The longitudinal speed of sound, elastic constant C11 and minimum optical phonon frequency of crystals that contain carbon

For 9 crystals that contain carbon, the table gives the longitudinal speed of sound, elastic constant C11 and minimum optical phonon frequency as calculated with SevenNet-0 in SevenNet 0.13.0.

```
crystal   structure  longitudinal speed of sound (km/s)  C11 (GPa)  min. optical phonon at Γ (cm⁻¹)
TaSi2C3        P3m1                                6.96      331.6                             48.3
CrMoC2        P-3m1                                7.17      310.7                             79.7
Cd2Fe6CN     P4/mmm                                5.65      314.5                             82.0
RbAuC2N2        R-3                                1.91       10.4                            -45.8
Ti3TaC4       Pm-3m                                7.90      542.5                            144.7
TiNbC          P3m1                                6.47      314.1                            207.8
Si7SnC8        P3m1                                9.42      334.6                             71.5
ZrHf2CN         R3m                                4.91      292.4                             62.9
Zr2TeC     P6_3/mmc                                5.44      189.7                             65.6
```

On the whole, the elastic constant C11 rises with the longitudinal speed of sound, though not in every case. An exception is CrMoC2: its longitudinal speed of sound is higher than that of Cd2Fe6CN (7.17 km/s against 5.65 km/s), yet its elastic constant C11 is lower (310.7 GPa against 314.5 GPa). Imaginary phonon frequencies are listed in the table as negative values. Where they occur, the structure is not stable in the given form.